The table below listed the substitution energy, change in volume per atom and distance to the site's neighbours of 11 arsenic-doped crystals, all calculated with PBEsol in the unnamed plane-wave code.

\begin{tabular}{lrrrrr}
\hline
crystal & crystal structure & defect & substitution energy (eV) & change in volume (\%) & mean distance to neighbours (Å) \\
\hline
Sr2Ca2BiSbO & I4mm & As-doped, cell of 35 atoms & -0.49 & -1.5 & 3.26 \\
RhGe & P2\_13 & As-doped, cell of 32 atoms & 0.65 & 0.7 & 2.81 \\
BiFeO3 & R3c & As-doped, cell of 30 atoms & 4.28 & 5.1 & 2.62 \\
HgSe & zinc blende & As-doped, cell of 32 atoms & 1.04 & -0.5 & 2.54 \\
ZnHg3Se2S2 & Pmm2 & As-doped, cell of 32 atoms & 1.35 & -0.3 & 2.50 \\
CdCu2GeSe4 & I-42m & As-doped, cell of 32 atoms & 0.96 & -0.1 & 2.41 \\
ZnWO4 & P2/c & As-doped, cell of 24 atoms & 5.99 & 23.7 & 2.35 \\
RuWSi & P-62m & As-doped, cell of 27 atoms & 1.04 & 0.6 & 2.34 \\
MoN & P6\_3mc & As-doped, cell of 48 atoms & 4.43 & 0.7 & 2.23 \\
ZnAl2O4 & spinel & As-doped, cell of 28 atoms & 4.69 & 3.5 & 2.12 \\
AlAgO2 & P6\_3/mmc & As-doped, cell of 32 atoms & 6.56 & 3.5 & 2.07 \\
\hline
\end{tabular}

As a rule, though not without exceptions, the crystals with the higher substitution energy were those with the smaller distance to the site's neighbours. Comparing As-doped BiFeO3 with As-doped CdCu2GeSe4 gave a counterexample. The substitution energy of As-doped BiFeO3, 4.28 eV, was higher than that of As-doped CdCu2GeSe4, 0.96 eV, whereas its distance to the site's neighbours, 2.62 Å, was larger than the 2.41 Å found for As-doped CdCu2GeSe4. The largest distance to the site's neighbours in the table belonged to As-doped Sr2Ca2BiSbO, at 3.26 Å, while As-doped AlAgO2 had the smallest distance to the site's neighbours, at 2.07 Å.